# Calculated minimum direct gap, ionisation energy, surface energy and electron affinity of films that contain silver

This entry covers 15 films that contain silver. Their minimum direct gap, ionisation energy, surface energy and electron affinity were calculated with PBEsol, using the unnamed code.

```
crystal         crystal structure    film  minimum direct gap (eV)  ionisation energy (eV)  surface energy (J/m²)  electron affinity (eV)
CaAgSb(010)                  Pnma   6.8 Å                     0.38                    4.20                    0.8                    3.82
AgCl(110)               rock salt  21.2 Å                     0.87                    5.45                    0.4                    4.68
KAgSb2S4(100)                  C2  17.1 Å                     1.19                    4.91                    0.0                    3.75
Na3Ag2Cl5(010)               Immm   8.3 Å                     2.05                    5.13                    0.2                    3.08
InAg2BS4(100)                 I-4   5.5 Å                     0.80                    5.38                    0.4                    4.58
SrAgBiSe3(010)             P2_1/m  10.4 Å                     1.43                    5.45                    0.5                    4.03
KAgTe(100)                 P4/nmm  11.8 Å                     0.81                    3.58                    0.3                    2.77
Ag2SiTe3(010)              Cmc2_1  11.4 Å                     0.69                    4.96                    0.2                    4.33
KAgSiO3(001)                 C2/c  10.0 Å                     2.33                    3.97                   -0.1                    1.82
Ag2O(111)                   Pn-3m   8.1 Å                     0.59                    5.13                    0.6                    4.56
CdAg2SiS4(100)              I-42m  13.8 Å                     0.99                    6.10                    0.7                    5.23
GaAgBrN(11-20)                R3m   6.6 Å                     0.98                    5.77                    0.5                    4.87
AlAgS2(11-20)                P3m1  15.7 Å                     1.52                    5.79                    0.4                    4.26
Ag2S3(100)                   Fdd2  15.0 Å                     0.90                    5.28                    0.5                    4.45
InAgS2(010)                Pna2_1   4.1 Å                     2.17                    5.90                    0.4                    3.96
```

CdAg2SiS4(100) has the largest electron affinity in the table, at 5.23 eV. KAgSiO3(001) has the smallest, at 1.82 eV. Where the ionisation energy is higher, the electron affinity is mostly larger too. InAgS2(010) and InAg2BS4(100) do not fit the tendency. The ionisation energy is 5.90 eV for InAgS2(010) and 5.38 eV for InAg2BS4(100). The electron affinity is 3.96 eV for InAgS2(010) and 4.58 eV for InAg2BS4(100), so the electron affinity of InAgS2(010) is smaller.